The following values of degree of spin polarisation near the Fermi level and Fermi velocity were calculated for 15 crystals that contain cobalt with LAK, using VASP 6.6.1. All structures were relaxed with PBE before these calculations.

| crystal | structure | degree of spin polarisation (%) | mean Fermi velocity (×10⁵ m/s) |
|---|---|---|---|
| CoAg | P-3m1 | 53.6 | 5.040 |
| CoRh | R-3m | 58.7 | 4.814 |
| CoPt | CsCl type | 72.8 | 4.664 |
| CoAgO2 | P4/mmm | 30.8 | 4.660 |
| TiAlCoPt | Pmmm | 62.4 | 4.325 |
| AlCo | NiAs type | 54.8 | 4.288 |
| CoRu | Cmme | 27.1 | 4.256 |
| CoAgW2 | Pmmm | 17.9 | 4.165 |
| CoNiCu | P3m1 | 62.4 | 4.134 |
| FeCoPd2 | Pmm2 | 62.5 | 4.025 |
| MnFe2Co | R3m | 47.0 | 3.800 |
| FeCoNi2 | Pmm2 | 61.5 | 3.702 |
| Co2NiPd | P-6m2 | 74.0 | 3.379 |
| Co2NiRu | P-6m2 | 45.4 | 2.983 |
| AlCo2Ni | P-6m2 | 53.3 | 2.905 |

The highest degree of spin polarisation near the Fermi level in the table belongs to Co2NiPd, at 74.0 %. The lowest degree of spin polarisation near the Fermi level belongs to CoAgW2, at 17.9 %. In these data, the degree of spin polarisation near the Fermi level gives no clear indication of the Fermi velocity. Crystals that contain silver, 3 in number, average a degree of spin polarisation near the Fermi level of 34.1 %. The rest average 56.8 %. CoPt and Co2NiPd have nearly the same degree of spin polarisation near the Fermi level (72.8 % and 74.0 %), but their Fermi velocity differs clearly: 4.664 ×10⁵ m/s against 3.379 ×10⁵ m/s.